**Density and lattice parameter a for a set of crystals with the bcc structure**

The table lists density and lattice parameter a for 11 crystals with the bcc structure, calculated with PBEsol in SIESTA.

| crystal | density (g/cm³) | a (Å) |
|---|---|---|
| Re | 21.0 | 3.087 |
| W | 19.4 | 3.158 |
| Rh | 12.2 | 3.037 |
| Ru | 12.1 | 3.024 |
| Bi | 11.3 | 3.948 |
| Ag | 10.5 | 3.241 |
| In | 7.3 | 3.734 |
| Zr | 6.9 | 3.526 |
| La | 6.6 | 4.127 |
| Al | 2.7 | 3.224 |
| Na | 1.1 | 4.154 |

A larger lattice parameter a mostly goes with a lower density in this table. The tendency does not hold for Bi compared with Al. With lattice parameter a values of 3.948 Å and 3.224 Å, their densities are 11.3 g/cm³ and 2.7 g/cm³, so the density of Bi is higher.

A second exception is Re against Ru: the lattice parameter a of Re is larger (3.087 Å against 3.024 Å), yet its density is higher (21.0 g/cm³ against 12.1 g/cm³). The largest lattice parameter a in the table belongs to Na (4.154 Å), the smallest to Ru (3.024 Å).